Computed values of change in volume per atom and distance to the site's neighbours for point defects in crystals that contain aluminium

The table lists the change in volume per atom and distance to the site's neighbours of 15 point defects in crystals that contain aluminium, calculated with MACE-MPA-0 in MACE 0.3.16.

\begin{tabular}{lrrrr}
\hline
crystal & crystal structure & defect & change in volume (\%) & mean distance to neighbours (Å) \\
\hline
AlAs & wurtzite & 12.5\% Ge & -1.235 & 2.50 \\
Al5Cu & Cmmm & Co-doped, cell of 36 atoms & -1.089 & 2.73 \\
Al3CoPtRu & P4mm & Ni-doped, cell of 24 atoms & -0.914 & 2.73 \\
Ti4Al11Ni & P4mm & 4.55\% Si & -0.703 & 2.77 \\
Al5Ag & P2/m & B-doped, cell of 36 atoms & -0.666 & 2.85 \\
Al6Sb3AsP2 & Pmm2 & Ru-doped, cell of 48 atoms & -0.358 & 2.55 \\
GaAlN2 & P3m1 & 11.1\% Si & -0.298 & 1.80 \\
Al4GaSb5 & Imm2 & 20\% Te & -0.089 & 2.76 \\
Ti2AlN & P6\_3/mmc & 25\% Zn & 0.401 & 2.92 \\
Al3Ir & P6\_3/mmc & 16.7\% Ga & 0.751 & 2.77 \\
Cr2Al & I4/mmm & Sn-doped, cell of 27 atoms & 1.470 & 2.80 \\
Al2GaP3 & P3m1 & Hg-doped, cell of 24 atoms & 2.002 & 2.54 \\
MgAl2Cu & Cmcm & 25\% Au & 2.702 & 2.69 \\
Al2HgS4 & spinel & Bi-doped, cell of 28 atoms & 2.756 & 2.64 \\
Sc3AlN4 & Pm-3m & S-doped, cell of 32 atoms & 3.248 & 2.38 \\
\hline
\end{tabular}

Knowing the distance to the site's neighbours of a crystal here says little about its change in volume per atom. For Co-doped Al5Cu and Al3Ir with 16.7% Ga, the distance to the site's neighbours is almost the same (2.73 Å and 2.77 Å), while the change in volume per atom is −1.089 % for the first and 0.751 % for the second.